Results for crystals of space group P-43m: volume per atom, band gap and formation energy

The table gives volume per atom, band gap and formation energy for 9 crystals of space group P-43m, calculated with rSCAN in GPAW. The column of mean atomic mass needs no calculation, only the formula.

```
crystal     volume per atom (Å³)  band gap (eV)  mean atomic mass (u)  formation energy (eV/atom)
Li7AgO4                     9.42          2.889                  18.4                      -1.606
KLi7O4                     10.05          4.547                  12.6                      -1.636
Ge3C5                      10.18          1.345                  34.7                       0.666
Cd4H5F3                    11.82          1.284                  42.6                      -0.632
Si4GeC3                    12.68          0.000                  27.6                       0.195
Si4Ge3C                    18.09          0.000                  42.8                       0.223
Ge7C                       19.78          0.000                  65.1                       0.308
NaLiZn3Te4                 27.63          1.728                  81.8                      -0.645
Na2Zn3Te4                  30.04          1.380                  83.6                      -0.573
```

Taking the 3 crystals that contain lithium, the band gap averages 3.055 eV, against 0.668 eV for the remainder. Broadly, as the formation energy rises here, the band gap falls. Ge3C5 and Si4GeC3 are an exception. The formation energy of Ge3C5, 0.666 eV/atom, exceeds that of Si4GeC3, 0.195 eV/atom, yet the band gap of Ge3C5 is larger: 1.345 eV against 0.000 eV.